### Values of gap between filled and empty levels and maximum atomic spin moment in point defects in crystals that contain oxygen

The table covers 15 point defects in crystals that contain oxygen. Their gap between filled and empty levels and maximum atomic spin moment were obtained from calculations with r2SCAN in VASP.

| crystal | crystal structure | defect | gap between filled and empty levels (eV) | max. spin moment of an atom (μB) |
|---|---|---|---|---|
| In2Si2O7 | C2/m | Zn-doped, cell of 33 atoms | 0.000 | 0.1 |
| ZnAlInO4 | Imma | Cd-doped, cell of 28 atoms | 0.000 | 0.2 |
| MgCO3 | R-3c | Mg vacancy, cell of 39 atoms | 0.000 | 0.2 |
| CaWO4 | I4_1/a | Nb-doped, cell of 24 atoms | 0.000 | 0.2 |
| MgZnSiO4 | Imma | Zn vacancy, cell of 27 atoms | 0.000 | 0.2 |
| NaTi2BiO6 | R3 | Na-on-Ti antisite (6-fold site), cell of 30 atoms | 0.033 | 0.3 |
| SnO2 | rutile | 6.25% As | 0.324 | 0.4 |
| Sc2GaInO6 | R3 | In vacancy, cell of 39 atoms | 0.762 | 0.5 |
| YScSi2O7 | C2 | Al-doped, cell of 33 atoms | 0.534 | 0.5 |
| MgSiO3 | C2/c | Au-doped, cell of 40 atoms | 0.882 | 0.6 |
| Ti3SnO8 | Immm | 12.5% N | 1.058 | 0.6 |
| ZnO | P6_3mc | 25% Cu | 0.000 | 0.6 |
| MoO3 | P2_1/c | Lu-doped, cell of 32 atoms | 0.668 | 0.7 |
| Zr2HfTiO8 | I-42m | Cl-doped, cell of 24 atoms | 0.264 | 0.9 |
| ZrHfTi2O8 | Cmm2 | 12.5% V | 0.860 | 1.0 |

The 3 crystals that contain zinc have a mean gap between filled and empty levels of 0.000 eV. For the others, the mean is 0.449 eV. A larger gap between filled and empty levels mostly goes with a larger maximum atomic spin moment. SnO2 with 6.25% As and ZnO with 25% Cu do not follow this: SnO2 with 6.25% As has the larger gap between filled and empty levels (0.324 eV against 0.000 eV), but its maximum atomic spin moment is smaller (0.4 μB against 0.6 μB).